This section looks at 16 films with (110) faces. For each of them, the work function and mean nearest-neighbour distance were calculated with PBEsol, using the unnamed plane-wave code.

| crystal | crystal structure | film | work function (eV) | mean nearest-neighbour distance (Å) |
|---|---|---|---|---|
| HfTaNbC3(110) | I4mm | 6.7 Å | 3.4 | 2.170 |
| Na3Bi(110) | – | 13 Å, Na at the surface | 3.5 | 3.202 |
| ScPdSb(110) | half-Heusler | 11.1 Å | 3.9 | 2.661 |
| Ti10Ta5Bi3P2(110) | – | 12 Å, P at the surface | 4.1 | 2.741 |
| Mg2Ge(110) | antifluorite | 6.7 Å | 4.1 | 2.729 |
| Al2Cu3Sn10(110) | – | 8 Å, Al at the surface | 4.3 | 2.621 |
| ZnInIr(110) | – | 9 Å, Zn at the surface | 4.6 | 2.573 |
| W4Mo3(110) | I4/mmm | 11.1 Å | 4.7 | 2.659 |
| Al7As5N2(110) | – | 14 Å, N at the surface | 4.7 | 2.234 |
| Al2CoCu(110) | – | 10 Å, Al at the surface | 4.8 | 2.440 |
| Cu5Pd2(110) | – | 9 Å, Pd at the surface | 4.9 | 2.513 |
| RuSi(110) | CsCl type | 8.2 Å | 5.0 | 2.469 |
| RuO2(110) | Pa-3 | 3.4 Å | 5.2 | 1.875 |
| IrO2(110) | Pa-3 | 8.6 Å | 5.3 | 1.943 |
| RuOsB4(110) | Pmm2 | 4.9 Å | 5.4 | 1.866 |
| Ti3SeO5(110) | – | 10 Å, Se at the surface | 5.5 | 1.980 |

On the whole, the work function tends to be smaller where the mean nearest-neighbour distance is larger. W4Mo3(110) and HfTaNbC3(110) go against this tendency. W4Mo3(110) has the larger mean nearest-neighbour distance of the two (2.659 Å against 2.170 Å), but its work function (4.7 eV) is larger than that of HfTaNbC3(110) (3.4 eV).